Calculated work function, mean nearest-neighbour distance and density of states near the Fermi level of single layers that contain tellurium

We report calculated work function, mean nearest-neighbour distance and density of states near the Fermi level for 6 single layers that contain tellurium. Calculations used PBEsol in CP2K 2026.2.

| crystal | work function (eV) | mean nearest-neighbour distance (Å) | DOS within 0.2 eV of the Fermi level (states/eV per atom) |
|---|---|---|---|
| TiTe2 | 4.33 | 2.7608 | 0.45 |
| Ga2PbTe4 | 5.04 | 2.8876 | 0.27 |
| HfTaTe2S2 | 4.58 | 2.5904 | 0.51 |
| NbSnTe4 | 5.09 | 2.8333 | 0.34 |
| Ga2Te2Se | 4.54 | 2.7355 | 0.40 |
| ZrTe2 | 4.97 | 2.8990 | 0.32 |

In most cases the mean nearest-neighbour distance is smaller where the density of states near the Fermi level is higher. TiTe2 deviates from this trend: its density of states near the Fermi level (0.45 states/eV per atom) exceeds that of Ga2Te2Se (0.40 states/eV per atom), yet its mean nearest-neighbour distance (2.7608 Å) is larger than that of Ga2Te2Se (2.7355 Å). The highest density of states near the Fermi level is found for HfTaTe2S2, the lowest density of states near the Fermi level for Ga2PbTe4.